Minimum direct gap, surface energy and electron affinity for films with (11-20) faces

For 10 films with (11-20) faces, the minimum direct gap, surface energy and electron affinity were calculated in GPAW 26.7.0 at the PBEsol level and are listed in the table.

```
crystal         crystal structure    film  minimum direct gap (eV)  surface energy (J/m²)  electron affinity (eV)
In2AsN(11-20)                 R3m   3.9 Å                      1.5                    0.4                     3.9
CdHgS2(11-20)                P3m1   8.3 Å                      1.4                    0.3                     4.5
CdHg2S3(11-20)               P3m1   6.2 Å                      1.1                    0.3                     4.5
Al2SbAs(11-20)                R3m   8.4 Å                      1.2                    0.6                     4.3
NaAuSe(11-20)            P6_3/mmc   4.4 Å                      0.5                    0.3                     3.1
InAuTe2(11-20)                R3m   9.1 Å                      0.8                    0.2                     4.3
AlCuTe2(11-20)               P3m1   8.5 Å                      1.1                    0.2                     4.3
Ge2TeS(11-20)                 R3m  10.0 Å                      0.6                    0.4                     4.2
CsRbH2(11-20)                R-3m  10.7 Å                      2.1                    0.2                     1.1
K4ZnAs2(11-20)               R-3m  14.2 Å                      0.4                    0.3                     2.5
```

The minimum direct gap and the electron affinity show no clear relation in this table.